### Exercise: comparing maximum zone-centre phonon frequency without LO shift and lattice parameter a across crystals of space group P422

We start from a table of 10 crystals of space group P422. For each one it gives the maximum zone-centre phonon frequency without LO shift and lattice parameter a, as calculated with PET-MAD-S 1.6 in UPET.

```
crystal,"max. phonon at Γ, no LO shift (cm⁻¹)",a (Å)
TaNbS8,397.2,5.526
ZrHfGe2S8,405.5,6.407
SrAl4PbTe8,362.0,8.290
ZrHfSi2S8,494.2,6.359
ZrHfTa2S8,410.6,6.296
TaNbTe8,201.2,6.634
WGeTe8,174.9,6.509
CaAl4PbSe8,445.8,7.653
CaAl4PbS8,523.7,7.317
CaAl4PbTe8,364.4,8.187
```

Knowing the lattice parameter a of a crystal here tells us little about its maximum zone-centre phonon frequency without LO shift. Consider CaAl4PbS8 7.317 Å, CaAl4PbSe8 7.653 Å, CaAl4PbTe8 8.187 Å. Here a single element moves down its group, and the lattice parameter a grows at each step. ZrHfGe2S8 and WGeTe8 have nearly the same lattice parameter a (6.407 Å and 6.509 Å), but clearly different maximum zone-centre phonon frequencies without LO shift (405.5 cm⁻¹ and 174.9 cm⁻¹).